This memo covers 9 films that contain cadmium. For each one the table gives the surface energy and mean nearest-neighbour distance, calculated with PET-OMAD-S in UPET.

| crystal | crystal structure | film | surface energy (J/m²) | mean nearest-neighbour distance (Å) |
|---|---|---|---|---|
| CdHgTeS(11-20) | R3m | 8.9 Å | 0.16 | 2.5539 |
| ZnCdTe2(11-20) | P3m1 | 13.3 Å | 0.22 | 2.6547 |
| CdTe(11-20) | wurtzite | 9.4 Å | 0.22 | 2.7637 |
| MgCd2Te3(010) | Imm2 | 6.9 Å | 0.28 | 2.7626 |
| CdSnTe2(11-20) | R-3m | 8.9 Å | 0.29 | 2.8532 |
| CdHgS2(11-20) | R3m | 6.2 Å | 0.35 | 2.4679 |
| CdSn2As2(11-20) | R-3m | 4.0 Å | 0.50 | 2.6197 |
| CdSe(110) | rock salt | 12.0 Å | 0.57 | 2.6953 |
| LiCdAg2(110) | Heusler | 9.1 Å | 0.83 | 2.7674 |

Of all entries, LiCdAg2(110) shows the highest surface energy (0.83 J/m²), while CdHgTeS(11-20) shows the lowest surface energy (0.16 J/m²). There is no consistent pattern linking mean nearest-neighbour distance to surface energy among these entries. Crystals that contain tellurium (5 of them) average 0.23 J/m² in surface energy, while the remaining ones average 0.56 J/m². MgCd2Te3(010) and LiCdAg2(110) have nearly the same mean nearest-neighbour distance (2.7626 Å and 2.7674 Å) but clearly different surface energies (0.28 J/m² and 0.83 J/m²).